Using PW91 as implemented in GPAW 26.7.0, we obtain the volume per atom and density of 12 crystals with the fcc structure, shown in the table.

```
crystal  volume per atom (Å³)  density (g/cm³)
Ca                       41.9             1.59
Cd                       22.6             8.27
Fe                       10.6             8.71
Co                       11.0             8.92
Ni                       10.9             8.95
Pd                       15.4            11.50
Rh                       14.2            12.05
Ru                       13.8            12.13
Ta                       18.8            15.97
Au                       18.2            17.95
Pt                       15.7            20.65
Ir                       14.5            22.02
```

Across the table, the volume per atom does not follow the density in any clear way. To convert from structure to density, we divide the mean atomic mass (u) by the volume per atom (Å³) and multiply by 1.6605, which gives g/cm³. The volume per atom ranges from 10.6 Å³ for Fe to 41.9 Å³ for Ca.